Crystals with the zinc-blende structure: calculated lattice parameter a and band gap

For each of 9 crystals with the zinc-blende structure, the workflow calculated the lattice parameter a and band gap with RPBE, using SIESTA. The results are collected in the following table.

```
crystal,a (Å),band gap (eV)
PbSe,6.996,1.00
GeSn,6.323,0.00
InAs,6.295,0.00
MgSe,6.090,2.67
BSb,5.344,0.93
ZrC,5.118,0.53
NbN,4.791,0.00
WC,4.722,0.00
BN,3.639,4.63
```

No clear connection between the lattice parameter a and the band gap can be seen in these results.